For 9 crystals with the zinc-blende structure, this entry gives formation energy and volume per atom as obtained from PW91 calculations in SIESTA 5.4.2.

| crystal | formation energy (eV/atom) | volume per atom (Å³) |
|---|---|---|
| InN | -0.0499 | 16.48 |
| PdSi | 0.0211 | 20.45 |
| SiGe | 0.0298 | 22.48 |
| TiGe | 0.4104 | 25.09 |
| InP | -0.2469 | 26.79 |
| SiSn | 0.1522 | 28.35 |
| InAs | -0.2690 | 29.81 |
| GeSn | 0.0225 | 30.51 |
| GePb | 0.2386 | 34.00 |

Of the crystals listed, GePb has the largest volume per atom, 34.00 Å³, and InN the smallest, 16.48 Å³. In this set, the formation energy does not follow the volume per atom in any recognizable way. Down one group of the periodic table, with only one element changed, the volume per atom rises at each step: InN 16.48 Å³, InP 26.79 Å³, InAs 29.81 Å³.